**Density, formation energy and volume per atom for a set of crystals that contain tellurium**

The table lists the density, formation energy and volume per atom of 13 crystals that contain tellurium, calculated with SevenNet-l3i5 in SevenNet 0.13.0. The mean atomic mass follows directly from each formula.

```
crystal               density (g/cm³)  formation energy (eV/atom)  mean atomic mass (u)  volume per atom (Å³)
SnPbTe2 (P4/mmm)                  7.0                       -0.35                 145.3                34.229
Sn2Te3Se (R-3m)                   5.7                       -0.14                 116.5                33.782
CdTe (P3_221)                     6.2                       -0.37                 120.0                32.340
ZrGeTe4 (Cmc2_1)                  5.8                       -0.53                 112.4                32.035
Mg3CdNi2Te6 (Pm)                  4.9                       -0.47                  89.0                29.997
Sc2GeTe4 (I-4m2)                  5.4                       -0.82                  96.1                29.399
AlInTe2 (R-3m)                    5.6                       -0.30                  99.3                29.332
Na4CaTe2Cl2 (I4/mmm)              3.0                       -1.39                  50.9                28.450
Zn4Te2SeS (Amm2)                  5.1                       -0.58                  78.5                25.640
Re3MoTe4S4 (R3m)                  8.0                       -0.47                 107.8                22.390
Bi2TeO2 (I4/mmm)                  9.2                       -0.91                 115.5                20.840
CaRuTeO2 (P4/mmm)                 5.5                       -0.85                  60.1                18.264
MgCd2TeO6 (Fm-3m)                 6.4                       -1.24                  47.3                12.305
```

As a rule, where the formation energy is higher, the volume per atom is larger too. Against this tendency, Re3MoTe4S4 has a higher formation energy than Sc2GeTe4 (-0.47 eV/atom against -0.82 eV/atom) and yet a smaller volume per atom (22.390 Å³ against 29.399 Å³). The 3 crystals that contain oxygen have a mean formation energy of -1.00 eV/atom, the others one of -0.54 eV/atom.